I ran r2SCAN calculations in the unnamed plane-wave code for 10 crystals of two elements, and the table gives the resulting shear modulus and elastic constant C44.

| crystal | shear modulus (GPa) | C44 (GPa) |
|---|---|---|
| RuSi (P2_13) | 113.6 | 148.5 |
| ScIr2 (cubic Laves) | 107.3 | 132.2 |
| AgRh3 (P4/mmm) | 96.5 | 105.2 |
| GaPt3 (Cu3Au type) | 87.9 | 102.8 |
| ScH2 (fluorite) | 75.0 | 87.1 |
| TiP (rock salt) | 91.1 | 65.9 |
| ZnAg (CsCl type) | 28.3 | 64.0 |
| MgS (rock salt) | 57.5 | 60.3 |
| RuGe (CsCl type) | 75.9 | 46.3 |
| GeO2 (P3_221) | 27.1 | 34.6 |

There was a general tendency for a higher elastic constant C44 to go with a higher shear modulus. ZnAg and RuGe did not fit this. The elastic constant C44 of ZnAg was higher (64.0 GPa against 46.3 GPa), but its shear modulus was lower, 28.3 GPa against 75.9 GPa. Of all the crystals in the table, RuSi came out with the highest elastic constant C44, 148.5 GPa, while GeO2 came out with the lowest elastic constant C44, 34.6 GPa.